### Density, Fermi velocity, mean nearest-neighbour distance and density of states near the Fermi level of crystals of space group I4/mmm

Using VASP with rev-vdW-DF2, we computed the density, Fermi velocity, mean nearest-neighbour distance and density of states near the Fermi level of 13 crystals of space group I4/mmm. The table gives the values.

```
crystal  density (g/cm³)  mean Fermi velocity (×10⁵ m/s)  mean nearest-neighbour distance (Å)  DOS within 0.2 eV of the Fermi level (states/eV per atom)
Pt2Ge             15.133                            10.1                                2.555                                                      0.280
Pt2Si             14.809                            10.6                                2.482                                                      0.252
Pt2Sn             14.480                            10.3                                2.719                                                      0.359
TaNi2             12.684                             4.1                                2.585                                                      0.451
PdBi2             11.701                             8.6                                2.981                                                      0.413
TaNiGe2           10.744                             2.8                                2.668                                                      0.862
TaGa2Ni           10.702                             2.2                                2.696                                                      1.222
TaNiSi2            9.062                             2.9                                2.587                                                      0.766
TaAl2Ni            8.306                             2.6                                2.737                                                      0.862
CuF                5.748                             1.8                                2.169                                                      0.614
I                  5.558                            12.1                                3.223                                                      0.515
CaSi2              2.316                             6.5                                2.454                                                      0.411
Rb                 1.657                             7.2                                4.814                                                      0.891
```

The highest Fermi velocity in the table was found for I, at 12.1 ×10⁵ m/s. The lowest Fermi velocity was that of CuF, at 1.8 ×10⁵ m/s. On the whole, the Fermi velocity tended to be lower where the density of states near the Fermi level was higher. Rb and CuF went against the tendency. The density of states near the Fermi level was higher for Rb (0.891 states/eV per atom) than for CuF (0.614 states/eV per atom), while the Fermi velocity of Rb (7.2 ×10⁵ m/s) was higher than that of CuF (1.8 ×10⁵ m/s). We split the table into the 5 crystals that contain tantalum and the rest. Their mean Fermi velocities were 2.9 ×10⁵ m/s and 8.4 ×10⁵ m/s. Replacing one element by heavier members of its group gave the series Pt2Si 10.6 ×10⁵ m/s, Pt2Ge 10.1 ×10⁵ m/s, Pt2Sn 10.3 ×10⁵ m/s. The Fermi velocity did not move consistently in either direction.